## Crystals that contain fluorine, computed band gap and mean nearest-neighbour distance

The table lists band gap and mean nearest-neighbour distance for 16 crystals that contain fluorine, calculated with PBE in VASP.

```
crystal                    band gap (eV)  mean nearest-neighbour distance (Å)
Ca3MgF8 (Pm-3m)                    6.351                               2.2799
NaZnF3 (cubic perovskite)          3.192                               2.1970
Rb2SnF6 (P-3)                      5.184                               2.2323
Cs2AuPdF6 (Fm-3m)                  0.000                               2.3554
K2MgF4 (I4/mmm)                    6.406                               2.2057
CaMgF4 (Pmn2_1)                    6.340                               2.1180
CaLiGaF6 (P-31c)                   6.360                               1.9830
YAgF4 (R-3m)                       2.371                               2.2980
KSbF6 (P4_2/mcm)                   4.892                               2.0149
Ti3C2F (P-4m2)                     0.000                               2.1954
BaSrCa4F12 (C2/m)                  6.815                               2.4193
Li3FeF6 (R-3)                      1.345                               1.9406
Cs2AgPdF6 (Fm-3m)                  0.000                               2.3428
BaMnF4 (Cmc2_1)                    1.954                               2.1971
CoF2 (P4_2/mnm)                    0.546                               2.0270
Ba2CrCuF8 (Fmmm)                   0.000                               2.0747
```

The table gives no clear connection between band gap and mean nearest-neighbour distance. BaSrCa4F12 has the largest mean nearest-neighbour distance, 2.4193 Å. Li3FeF6 has the smallest, 1.9406 Å.